# Crystals that contain zinc: calculated band gaps

The table lists 11 crystals that contain zinc with their band gaps, calculated with B3LYP in the unnamed code. A relaxation with PBEsol preceded these calculations and fixed the structures. The mean atomic mass is not a result of the calculations. It follows from the formula.

```
crystal      structure  mean atomic mass (u)  band gap (eV)
Mg3Zn2O5        I4/mmm                    28          4.470
ZnGeO2            P3m1                    43          1.654
ZnS           wurtzite                    49          3.815
La2MnZnO6          R-3                    49          3.782
ZnCdO2            P3m1                    52          1.534
ZnSnO2            P3m1                    54          1.029
Zn2Cd2SeS3        P3m1                    66          2.185
ZnHgO2            P3m1                    74          0.000
ZnCoTe2          P-4m2                    95          2.206
ZnHg4S5          I-4m2                   103          1.022
ZnPb3Te2Se2        R3m                   138          0.910
```

Among these crystals, ZnHgO2 has the smallest band gap, 0.000 eV, while that of Mg3Zn2O5 is largest, 4.470 eV. Crystals with a higher mean atomic mass mostly have a smaller band gap. For ZnCoTe2 and ZnCdO2, the mean atomic mass is 95 u and 52 u, and the band gap is 2.206 eV and 1.534 eV. Here the crystal with the higher mean atomic mass has the larger band gap, against the tendency.